This table covers 13 crystals that contain chlorine. For each it gives shear modulus and transverse speed of sound, as calculated with MACE-MPA-0 using MACE.

| crystal | structure | shear modulus (GPa) | transverse speed of sound (km/s) |
|---|---|---|---|
| SnPbBi2Cl2O4 | Amm2 | 16.1 | 1.484 |
| CsSnCl3 | cubic perovskite | 11.2 | 1.829 |
| Na4Cl3F | Pm-3m | 15.3 | 2.692 |
| Li6FeCl8 | Fm-3m | 17.5 | 2.773 |
| Li6BrClO2 | P4/mmm | 39.8 | 3.968 |
| La2B4BrClO8 | P1 | 30.8 | 2.742 |
| Cs2BrCl | P4/mmm | 6.3 | 1.256 |
| LuBi2ClO4 | P4/mmm | 30.9 | 1.905 |
| CsPbBrCl2 | P4/mmm | 9.1 | 1.489 |
| Li6NCl3 | P-3m1 | 23.2 | 3.513 |
| Li5PCl2 | P2/m | 9.7 | 2.513 |
| Li10PNCl4 | Pm | 18.0 | 3.321 |
| CsCdCl3 | cubic perovskite | 13.4 | 1.870 |

- Where the transverse speed of sound is higher, the shear modulus is mostly higher as well.
- One exception is Li6FeCl8 against LuBi2ClO4. Li6FeCl8 has the higher transverse speed of sound (2.773 km/s against 1.905 km/s), but its shear modulus is lower: 17.5 GPa against 30.9 GPa.
- The transverse speed of sound ranges from 1.256 km/s for Cs2BrCl to 3.968 km/s for Li6BrClO2.